Let's start with the table. It holds the Poisson's ratio, Debye temperature and minimum direct gap of 15 crystals that contain oxygen, all computed with vdW-DF-C09 in SIESTA 5.4.2.

```
crystal,structure,Poisson's ratio,elastic Debye temperature (K),minimum direct gap (eV)
ZnO,zinc blende,0.425,300.6,0.8
LaScO3,P-6m2,0.361,368.2,1.7
Sr2PbO4,I4/mmm,0.273,378.2,1.4
HfCdMoO6,P312,0.326,392.7,2.3
WO3,Cmcm,0.331,435.8,1.2
CdMoSiO6,P312,0.332,478.8,2.0
PbTiO3,cubic perovskite,0.272,512.6,1.7
LuGaO3,cubic perovskite,0.272,516.5,3.7
WO3,P4/nmm,0.276,523.6,0.4
WO3,P6/mmm,0.241,569.4,1.3
Sr2SiO4,I4/mmm,0.243,586.0,4.7
WO3,ReO3 type,0.278,596.5,1.6
Li2VSbO6,R-3,0.242,691.7,2.0
Li2SbPO6,R-3,0.241,735.4,2.1
TiO2,Pa-3,0.319,767.4,1.8
```

In general, a higher Debye temperature comes with a lower Poisson's ratio in this table, with some exceptions. TiO2 and WO3 (P6/mmm) go against the trend. TiO2 has the higher Debye temperature of the two (767.4 K versus 569.4 K), but its Poisson's ratio of 0.319 is higher than the 0.241 we get for WO3 (P6/mmm).